Results for crystals that contain magnesium: band gaps

Scope: 9 crystals that contain magnesium. Quantities: band gaps. Method: RPBE, run in VASP. Structures: relaxed in advance with PBEsol, not with the method used for these values. The mean atomic mass is not a calculated result. It follows from the chemical formula.

| crystal | mean atomic mass (u) | band gap (eV) |
|---|---|---|
| MgAg7 (P-6m2) | 97.4 | 0.0 |
| Mg2CdAu (Heusler) | 89.5 | 0.0 |
| MgCo6Ge6 (P6/mmm) | 62.6 | 0.0 |
| MgCo6Si2Ge4 (P-6m2) | 55.7 | 0.0 |
| Sr2MgB2S6 (C2/m) | 37.6 | 1.7 |
| MgGeO3 (R-3) | 29.0 | 4.1 |
| MgGeO3 (Cmcm) | 29.0 | 2.9 |
| Mg2AlInP2O10 (P2_1) | 25.8 | 4.0 |
| MgSiN2 (Pna2_1) | 20.1 | 4.2 |

Averaged over the 3 crystals that contain oxygen, the band gap is 3.7 eV. Over the remaining crystals it is 1.0 eV. Sorting by band gap shows a tendency: a larger band gap is usually paired with a lower mean atomic mass. One exception is MgGeO3 (R-3) against Mg2AlInP2O10: MgGeO3 (R-3) has the larger band gap (4.1 eV against 4.0 eV), yet its mean atomic mass is higher (29.0 u against 25.8 u).

Caveat: these results do not establish that every crystal here can be made. Some exist only on paper.